**Films that contain chlorine, with calculated minimum direct gap, mean nearest-neighbour distance and ionisation energy**

The minimum direct gap, mean nearest-neighbour distance and ionisation energy listed here for 8 films that contain chlorine are calculated values. We obtained them with PBE+D3(BJ) in SIESTA.

```
crystal         crystal structure                    film  minimum direct gap (eV)  mean nearest-neighbour distance (Å)  ionisation energy (eV)
Rb2KCl3(110)                    –  8 Å, Rb at the surface                     4.69                                 3.31                   5.015
Ag2BrCl(11-20)               R-3m                   7.9 Å                     1.29                                 2.70                   5.792
K3BrCl2(001)                 Immm                  20.7 Å                     4.55                                 3.13                   5.225
LiCl(001)               rock salt                   7.6 Å                     6.51                                 2.49                   6.937
KCl(110)                        –   8 Å, K at the surface                     4.54                                 3.25                   5.280
RbLaCl4(11-20)               R-3m                  10.2 Å                     3.85                                 2.88                   6.583
KNa2Cl3(110)                    –  8 Å, Na at the surface                     3.51                                 3.06                   5.845
CsGeBr2Cl(010)                 Cm                  12.0 Å                     2.20                                 2.76                   5.757
```

- As a rule, the ionisation energy is lower where the mean nearest-neighbour distance is larger. This is a tendency, not a strict law.
- RbLaCl4(11-20) and Ag2BrCl(11-20) go against this tendency. RbLaCl4(11-20) has the larger mean nearest-neighbour distance of the two (2.88 Å against 2.70 Å), yet its ionisation energy (6.583 eV) is higher than that of Ag2BrCl(11-20) (5.792 eV).
- Likewise, the mean nearest-neighbour distance of KNa2Cl3(110) (3.06 Å) is larger than the mean nearest-neighbour distance of CsGeBr2Cl(010) (2.76 Å), whereas the ionisation energy of KNa2Cl3(110) (5.845 eV) is higher than that of CsGeBr2Cl(010) (5.757 eV).
- The highest ionisation energy here is that of LiCl(001), 6.937 eV, and the lowest is that of Rb2KCl3(110), 5.015 eV.
- The 4 crystals that contain potassium have a mean ionisation energy of 5.341 eV. The others have a mean of 6.267 eV.